I calculated the density of states near the Fermi level and defect formation energy of 7 point defects in crystals that contain copper with PBEsol, using VASP, and collected the results in the table below.

```
crystal     crystal structure                                                       defect  DOS within 0.4 eV of the Fermi level (states/eV per atom)  defect formation energy (eV)
ZrTaCu                   I4mm                          Zr-on-Cu antisite, cell of 27 atoms                                                       0.92                           1.4
AlCu                     C2/m         Al vacancy (next to 3 Al and 8 Cu), cell of 29 atoms                                                       0.24                           1.3
Cu4Pt                    Immm                                 Pt vacancy, cell of 34 atoms                                                       0.36                           1.2
Al4CuPt                  I422                          Cu-on-Al antisite, cell of 24 atoms                                                       0.38                           0.8
Cu3Au5                 I4/mmm        Cu vacancy (next to 10 Au and 2 Cu), cell of 31 atoms                                                       0.28                           0.5
Al7Cu                    P2/m            Cu-on-Al antisite (site 5 of 5), cell of 32 atoms                                                       0.38                          −0.3
Al8Cu2PtRu               C222  Pt-on-Cu antisite (next to 8 Al and 2 Ru), cell of 36 atoms                                                       0.41                          −1.3
```

Of all the crystals here, the Zr-on-Cu antisite in ZrTaCu has the highest density of states near the Fermi level (0.92 states/eV per atom) and the Al vacancy in AlCu the lowest density of states near the Fermi level (0.24 states/eV per atom). The density of states near the Fermi level and the defect formation energy do not follow each other in any clear way here.

These are neutral defects. Any atom added or removed is taken from or given to the pure element.